This table covers 13 crystals of space group P-6m2. For each, the volume per atom and density were computed with PBE. The unnamed code was used.

```
crystal   volume per atom (Å³)  density (g/cm³)
K3Be                      55.4              0.9
ScAl3F                    30.4              1.6
NaInCd                    26.0              5.3
YAl3F7                    19.0              2.4
AlGa2                     18.1              5.1
Ta2Si2Ge                  17.7              9.2
Al2B2As                   14.2              3.5
Ir2Ru3                    14.1             16.2
Fe3Pt2                    13.7             13.5
Co2Ru3                    12.7             11.0
AlNi4                     11.5              7.5
Ni3Cu                     11.1              8.9
PdB4                       9.2              5.4
```

The volume per atom ranges from 9.2 Å³ for PdB4 to 55.4 Å³ for K3Be. The density and the volume per atom tend to move in opposite directions. A higher density is mostly found with a smaller volume per atom. Against this tendency, the volume per atom of Ir2Ru3 (14.1 Å³) is larger than that of PdB4 (9.2 Å³), although Ir2Ru3 has a higher density (16.2 g/cm³ against 5.4 g/cm³). Why is Ir2Ru3 denser than PdB4 despite a larger volume per atom? The mean atomic mass is 138 u for Ir2Ru3 and 30 u for PdB4. Density equals this mass divided by the volume per atom, so the higher mass of Ir2Ru3 explains the result.